The table below lists the electron affinity, surface energy and minimum direct gap of 18 films that contain chlorine, all calculated with PBEsol in VASP.

| crystal | crystal structure | film | electron affinity (eV) | surface energy (J/m²) | minimum direct gap (eV) |
|---|---|---|---|---|---|
| Mg3H2Cl4(100) | I4/mmm | 14.6 Å | 3.39 | 0.2 | 3.954 |
| K5Br2Cl3(11-20) | R-3m | 4.5 Å | 1.51 | 0.2 | 4.369 |
| NaLiCl2(110) | P4/mmm | 8.1 Å | 1.42 | 0.1 | 5.315 |
| CuAgBrCl(11-20) | P3m1 | 4.0 Å | 3.63 | 0.1 | 1.492 |
| Ga2AsCl(100) | Pmn2_1 | 6.0 Å | 4.73 | 0.3 | 1.073 |
| Cs2HfCl6(111) | Fm-3m | 17.9 Å | 2.63 | 0.1 | 4.183 |
| GeSnPCl(11-20) | R3m | 5.9 Å | 4.49 | 0.4 | 0.615 |
| PbClF(100) | P4/nmm | 10.2 Å | 2.93 | 0.3 | 3.540 |
| Cs2TeCl6(111) | Fm-3m | 12.1 Å | 3.40 | 0.1 | 2.797 |
| Ag5Br2Cl3(100) | Immm | 3.9 Å | 3.99 | 0.2 | 2.351 |
| Na5Br2Cl3(100) | C2/m | 18.2 Å | 2.03 | 0.2 | 4.429 |
| LaClO(100) | P4/nmm | 6.1 Å | 1.49 | 0.8 | 4.176 |
| Li2Ag2BrCl3(11-20) | R3m | 3.8 Å | 3.38 | 0.1 | 3.047 |
| Mg2AsCl(11-20) | R3m | 8.7 Å | 4.42 | 0.3 | 0.908 |
| NaLi2Sc3N3Cl3(010) | Cm | 5.0 Å | 2.80 | 1.0 | 2.118 |
| K2MgCl4(100) | I4/mmm | 7.4 Å | 1.81 | 0.2 | 4.571 |
| Li4BrCl3(010) | C2/m | 7.3 Å | 1.73 | 0.3 | 4.859 |
| K2BrCl(11-20) | R-3m | 4.5 Å | 1.54 | 0.2 | 4.342 |

Electron affinity and minimum direct gap tend to move in opposite directions here. The crystals with a larger electron affinity mostly show a smaller minimum direct gap. Compare Na5Br2Cl3(100) and LaClO(100): Na5Br2Cl3(100) has an electron affinity of 2.03 eV and LaClO(100) one of 1.49 eV, so Na5Br2Cl3(100) has the larger electron affinity. Its minimum direct gap is larger, though: 4.429 eV for Na5Br2Cl3(100), 4.176 eV for LaClO(100). Averaged over the 3 crystals that contain potassium, the minimum direct gap is 4.427 eV. For the rest it is 2.990 eV. The largest minimum direct gap belongs to NaLiCl2(110) (5.315 eV), the smallest to GeSnPCl(11-20) (0.615 eV).